The table below lists the effective electron mass and band gap of 7 crystals of space group I4/mmm. All values were calculated with PBE+D3(BJ) in CP2K. We did not relax the structures again. They had already been relaxed with PBEsol.

| crystal | electron mass (mₑ) | band gap (eV) |
|---|---|---|
| Sr2ZnN2 | 0.340 | 0.83 |
| La2MgO4 | 0.482 | 2.43 |
| La2ZnO4 | 0.496 | 0.40 |
| BaO2 | 0.551 | 2.19 |
| SrCa2F6 | 0.575 | 7.13 |
| Ba2ZnN2 | 0.853 | 0.42 |
| Ca2ZnN2 | 1.199 | 0.70 |

Among the crystals in the table, Ca2ZnN2 has the largest effective electron mass (1.199 mₑ) and Sr2ZnN2 has the smallest effective electron mass (0.340 mₑ). We find no clear connection between the band gap and the effective electron mass for these crystals.

It is common for PBE+D3(BJ) to give band gaps that are smaller than the measured ones.